For 8 crystals of space group Cmmm that contain oxygen, the density and minimum direct gap were calculated with PBEsol using VASP 6.6.1. The results are given in the table below.

| crystal | density (g/cm³) | minimum direct gap (eV) |
|---|---|---|
| SiSn3O8 | 6.43 | 1.2 |
| ZrTeO4 | 5.80 | 1.7 |
| SrLi2TaNbO7 | 5.74 | 1.8 |
| KLiTa2O6 | 6.78 | 2.3 |
| Zr2SnPb3O9 | 8.42 | 2.5 |
| HfSn2Pb3O9 | 9.58 | 2.6 |
| Sr3Zr2HfO9 | 6.07 | 3.7 |
| Si3GeO8 | 4.78 | 3.9 |

The minimum direct gap and the density did not show any consistent trend with respect to each other in this set. The density ranged from 4.78 g/cm³ for Si3GeO8 to 9.58 g/cm³ for HfSn2Pb3O9.